The table lists minimum optical phonon frequency, density and volume per atom for 17 crystals that contain silicon, calculated with SevenNet-l3i5+D3(BJ) in SevenNet. The mean atomic mass is not a calculated result but follows from the formula.

```
crystal                mean atomic mass (u)  min. optical phonon at Γ (cm⁻¹)  density (g/cm³)  volume per atom (Å³)
TiSiO4 (P-6m2)                         23.3                           −48.08              1.9                 20.82
SiCl3 (C2/m)                           33.6                            24.74              1.9                 29.36
TiSiO4 (P2)                            23.3                            30.75              2.5                 15.29
SnSiO4 (P-6m2)                         35.1                          −123.93              2.6                 22.65
TiSiS4 (P-4m2)                         34.0                            36.29              2.6                 21.91
SiBr3 (C2/m)                           66.9                            20.48              3.3                 33.73
MgSiO3 (Cm)                            20.1                           −48.33              3.4                  9.73
Rb2PtSi2 (P-3m1)                       84.4                          −120.44              3.6                 39.16
MgSiAs2 (I-42d)                        50.6                            66.37              3.6                 23.13
ZrSi4C5 (R3m)                          26.4                            59.53              3.8                 11.40
SiI3 (C2/m)                           102.2                            20.36              4.2                 40.41
SnSiO4 (P2)                            35.1                            62.39              4.2                 13.88
Y2SiGeO7 (Cm)                          35.5                            88.98              4.3                 13.74
SiPbS4 (P-4m2)                         60.6                           −62.56              4.4                 22.82
BaZrSi2O7 (Imma)                       36.1                          −128.71              5.6                 10.77
NbRhSi (half-Heusler)                  74.6                           222.87              7.5                 16.61
HfCd4SiO8 (P2/m)                       56.0                          −163.15              7.7                 12.11
```

The minimum optical phonon frequency varies without clear regard to the mean atomic mass. SnSiO4 (P-6m2) and Y2SiGeO7 match closely in mean atomic mass, at 35.1 u and 35.5 u, while their minimum optical phonon frequency values, −123.93 cm⁻¹ and 88.98 cm⁻¹, are clearly apart.

Negative frequencies in the table denote imaginary modes, so the structure is not stable in this form. Not all of these crystals are necessarily possible to make. Calculations like these do not decide this, and some exist only on paper.